## Calculated mean nearest-neighbour distance and surface energy of films with (0001) faces

The following table holds the mean nearest-neighbour distance and surface energy of 14 films with (0001) faces. All values come from calculations with PET-OMat-S in UPET.

```
crystal         crystal structure    film  mean nearest-neighbour distance (Å)  surface energy (J/m²)
Lu(0001)                      hcp  16.4 Å                                3.366                    0.9
Zr(0001)                      hcp   7.8 Å                                3.163                    1.9
Sc3Cd(0001)              P6_3/mmc  13.0 Å                                3.116                    1.1
Hf(0001)                      hcp  12.6 Å                                3.101                    1.8
CrSn2(0001)                P6_222   7.4 Å                                2.913                    0.4
PdPt3Bi8(0001)                R-3   7.8 Å                                2.829                    0.6
Ti(0001)                   P6/mmm  12.1 Å                                2.668                    1.8
Rh(0001)                      hcp   4.4 Å                                2.621                    2.0
TaSiGe(0001)               P3_212  11.1 Å                                2.614                    1.7
Al3Pt2(0001)                P-3m1   5.2 Å                                2.574                    1.3
Cu(0001)                      hcp  19.1 Å                                2.550                    1.4
Al3Ni2(0001)                 R-3m   9.9 Å                                2.505                    1.1
Co(0001)                      hcp   4.0 Å                                2.400                    2.1
AlGaO3(0001)                  R-3  17.7 Å                                1.885                    0.9
```

We find no clear connection between the surface energy and the mean nearest-neighbour distance here. Among the crystals, Lu(0001) reaches the largest mean nearest-neighbour distance with 3.366 Å, while AlGaO3(0001) shows the smallest mean nearest-neighbour distance with 1.885 Å.